For 14 crystals that contain platinum, the table gives the mean nearest-neighbour distance, degree of spin polarisation near the Fermi level, maximum atomic spin moment and formation energy as calculated with PBEsol. The calculations were run in VASP 6.6.1.

```
crystal             mean nearest-neighbour distance (Å)  degree of spin polarisation (%)  max. spin moment of an atom (μB)  formation energy (eV/atom)
Al3CoCuPt (P4mm)                                   2.53                              3.0                             0.513                     -0.5994
SrMnPt (Imma)                                      2.87                             46.7                             3.488                     -0.2493
GaCo2Pt2Ge (P-6m2)                                 2.49                             49.0                             1.173                     -0.2206
MnFe3NiPt3 (P2/m)                                  2.56                             28.2                             3.322                     -0.1544
MnCoNi3Pt3 (P-4m2)                                 2.55                             50.5                             3.521                     -0.1411
MnPd6Pt (P4/mmm)                                   2.72                             12.5                             3.815                     -0.0953
Mn2NiPt (Cmmm)                                     2.60                             30.8                             3.592                     -0.0774
Ni2PdPt (Cmmm)                                     2.60                             60.0                             0.712                     -0.0370
Ni6PdPt (P4/mmm)                                   2.54                             67.9                             0.735                     -0.0179
Cr3PtTe3Se (P3m1)                                  2.70                             42.1                             3.256                     -0.0154
Fe6CoNi2Pt (P4mm)                                  2.46                             45.9                             2.747                     -0.0070
Ni6PdPt (Pmm2)                                     2.49                             78.7                             0.707                      0.0042
Ni5Pt (P-3m1)                                      2.45                             77.2                             0.673                      0.0461
Fe2Co2Pt (R3m)                                     2.49                             69.9                             2.698                      0.0749
```

Across most of the table, the crystals with a higher formation energy are also the ones with a higher degree of spin polarisation near the Fermi level. SrMnPt and MnPd6Pt are one counterexample. The formation energy of MnPd6Pt (-0.0953 eV/atom) is higher than that of SrMnPt (-0.2493 eV/atom), but the degree of spin polarisation near the Fermi level of MnPd6Pt (12.5 %) is lower than that of SrMnPt (46.7 %).

Mn2NiPt and GaCo2Pt2Ge also depart from the tendency: the formation energy is higher for Mn2NiPt (-0.0774 eV/atom) than for GaCo2Pt2Ge (-0.2206 eV/atom), whereas the degree of spin polarisation near the Fermi level is lower for Mn2NiPt (30.8 %) than for GaCo2Pt2Ge (49.0 %). The two ends of the formation energy column are Fe2Co2Pt, whose value of 0.0749 eV/atom is the highest, and Al3CoCuPt, whose value of -0.5994 eV/atom is the lowest.